Using PBE0 in VASP, we calculated the minimum direct gaps of 12 crystals that contain oxygen, which the table below summarizes. The crystal structures had been relaxed with rev-vdW-DF2 before these calculations. The mean atomic mass is not a calculated result but follows directly from the chemical formula.

```
crystal,structure,mean atomic mass (u),minimum direct gap (eV)
GeSn3O4,Cm,61.6,3.0
SnO,Pmn2_1,67.4,3.5
ZnSnO2,P4mm,54.0,3.4
CdSn3O4,C2/m,66.6,2.6
Sn5O6,P2_1/c,62.7,3.2
MoO3,Cmcm,36.0,2.6
ZnCd2Sn3O6,P4mm,61.9,2.4
MgSnO2,P4/nmm,43.8,3.5
MgSn3O4,R3m,55.6,2.8
Sc2Ge2O5,P-3m1,35.0,2.4
ZnSn3O4,C2/m,60.7,2.2
ZnGeO2,P4mm,42.5,3.8
```

The minimum direct gap spans from 2.2 eV for ZnSn3O4 to 3.8 eV for ZnGeO2. In this table, the minimum direct gap and the mean atomic mass vary largely independently of each other.